For each of 6 crystals of the 2H-MoS2 type, the table lists the minimum direct gap and volume per atom. These are computed values, obtained with PBEsol as implemented in the unnamed code.

```
crystal  minimum direct gap (eV)  volume per atom (Å³)
PbI2                        2.01                 37.85
MoTe2                       0.79                 22.69
WSe2                        1.65                 18.70
MoSe2                       1.54                 18.57
WS2                         1.92                 16.49
MoS2                        1.79                 16.34
```

The volume per atom ranges from 16.34 Å³ for MoS2 to 37.85 Å³ for PbI2. For this set of crystals, the minimum direct gap and the volume per atom appear to vary independently of each other. The volume per atom rises throughout the series MoS2 16.34 Å³, MoSe2 18.57 Å³, MoTe2 22.69 Å³, in which one element is taken from one row further down the same group each time.